Using MACE with MACE-MPA-0, we calculated the surface energy and mean nearest-neighbour distance of 13 films that contain magnesium. The results are tabulated here.

| crystal | crystal structure | film | surface energy (J/m²) | mean nearest-neighbour distance (Å) |
|---|---|---|---|---|
| Mg3Br4F2(100) | I4/mmm | 7.8 Å | 0.02 | 2.269 |
| SrMgTeSe(11-20) | R3m | 8.7 Å | 0.43 | 2.760 |
| KMgSb(10-10) | P6_3mc | 4.2 Å | 0.43 | 2.889 |
| MgSn2O3(010) | P2_1/m | 8.0 Å | 0.52 | 2.064 |
| MgS(110) | rock salt | 3.7 Å | 0.59 | 2.413 |
| SrMg2As2(11-20) | P-3m1 | 17.6 Å | 0.75 | 2.763 |
| MgNiF4(100) | Cmmm | 13.2 Å | 0.76 | 1.984 |
| Mg5ZnO6(100) | C2/m | 6.3 Å | 0.78 | 2.120 |
| MgBe3O4(010) | Cm | 5.7 Å | 0.90 | 1.619 |
| MgZn2O3(010) | Imm2 | 19.4 Å | 0.94 | 1.972 |
| MgGeN2(11-20) | P3m1 | 6.4 Å | 1.30 | 1.866 |
| Mg3ZnO4(11-20) | R-3m | 7.5 Å | 1.87 | 2.058 |
| Mg2ZnO3(10-10) | P-3m1 | 7.8 Å | 2.30 | 1.984 |

Where the mean nearest-neighbour distance is larger, the surface energy is usually lower. For Mg2ZnO3(10-10) and MgBe3O4(010), the trend is reversed: 1.984 Å against 1.619 Å in mean nearest-neighbour distance, but 2.30 J/m² against 0.90 J/m² in surface energy, so the surface energy of Mg2ZnO3(10-10) is higher. Among all entries, KMgSb(10-10) has the largest mean nearest-neighbour distance at 2.889 Å, while MgBe3O4(010) has the smallest at 1.619 Å. For MgZn2O3(010) and Mg2ZnO3(10-10), the mean nearest-neighbour distances almost coincide at 1.972 Å and 1.984 Å, while the surface energies are 0.94 J/m² and 2.30 J/m².